## Minimum optical phonon frequency, band gap and maximum zone-centre phonon frequency without LO shift for a set of crystals that contain oxygen

Calculated with PBE in VASP, the minimum optical phonon frequency, band gap and maximum zone-centre phonon frequency without LO shift of 8 crystals that contain oxygen are summarized in the following table.

| crystal | structure | min. optical phonon at Γ (cm⁻¹) | band gap (eV) | max. phonon at Γ, no LO shift (cm⁻¹) |
|---|---|---|---|---|
| NbO2 | I4_1/amd | 167.40 | 0.00 | 521 |
| Cu2SeO | P-4m2 | 124.57 | 0.00 | 429 |
| GeSnO4 | P-4m2 | 100.21 | 0.60 | 740 |
| BaCaZr2O6 | Imm2 | −62.23 | 3.69 | 752 |
| CaMoO3 | cubic perovskite | −68.01 | 0.00 | 651 |
| GeO2 | R32 | −72.22 | 3.14 | 926 |
| Ba2NbAlO6 | P4/mmm | −91.34 | 0.32 | 642 |
| BaTiAl2O6 | R32 | −312.31 | 1.58 | 771 |

With few exceptions, the maximum zone-centre phonon frequency without LO shift is higher where the band gap is larger. One departure from this trend involves BaCaZr2O6 and GeO2: although the band gap of BaCaZr2O6 is larger (3.69 eV versus 3.14 eV), its maximum zone-centre phonon frequency without LO shift, 752 cm⁻¹, is lower than that of GeO2, 926 cm⁻¹.

In the phonon frequencies listed in the table, negative values denote imaginary frequencies, which indicate that the structure is not stable in this form.